### Calculated minimum direct gap, electron affinity and ionisation energy of single layers

For this exercise we computed the minimum direct gap, electron affinity and ionisation energy of 18 single layers with SCAN, using VASP, and collected the results in the following table. The crystal structures used here had been relaxed beforehand with r2SCAN+D3(BJ).

\begin{tabular}{lrrr}
\hline
crystal & minimum direct gap (eV) & electron affinity (eV) & ionisation energy (eV) \\
\hline
HgPbTe2 & 0.4 & 4.860 & 5.295 \\
GeSn2Se6 & 0.6 & 5.494 & 6.114 \\
BiSb3Te3Se3 & 1.0 & 4.640 & 5.287 \\
Bi2Sb2Te5S & 1.0 & 4.436 & 5.166 \\
BiSb3Te2Se4 & 1.1 & 4.765 & 5.757 \\
Zr2PtSnS8 & 1.3 & 5.422 & 6.710 \\
Bi2S3 & 1.7 & 5.277 & 6.621 \\
W2MoS6 & 1.8 & 4.216 & 6.017 \\
HfPt2S6 & 1.9 & 4.592 & 6.477 \\
WS2 & 1.9 & 3.999 & 5.925 \\
InSe & 2.0 & 4.280 & 6.198 \\
In2SeS & 2.1 & 4.322 & 6.379 \\
Sb2S2O & 2.2 & 3.381 & 5.556 \\
PbI2 & 3.2 & 3.810 & 6.654 \\
ZnI2 & 3.4 & 3.037 & 6.301 \\
CdMoTeO6 & 3.6 & 4.802 & 8.332 \\
ZnCdBr2Cl2 & 4.2 & 3.414 & 7.574 \\
MgAl2H8 & 5.5 & 2.829 & 8.191 \\
\hline
\end{tabular}

There is a general tendency in the table for the minimum direct gap to decrease as the electron affinity increases. Contrary to this tendency, CdMoTeO6 has a larger electron affinity than W2MoS6 (4.802 eV against 4.216 eV), while its minimum direct gap is larger (3.6 eV against 1.8 eV). Grouping the crystals gives the following means for the minimum direct gap: 1.2 eV for the 4 that contain bismuth, and 2.4 eV for the remainder.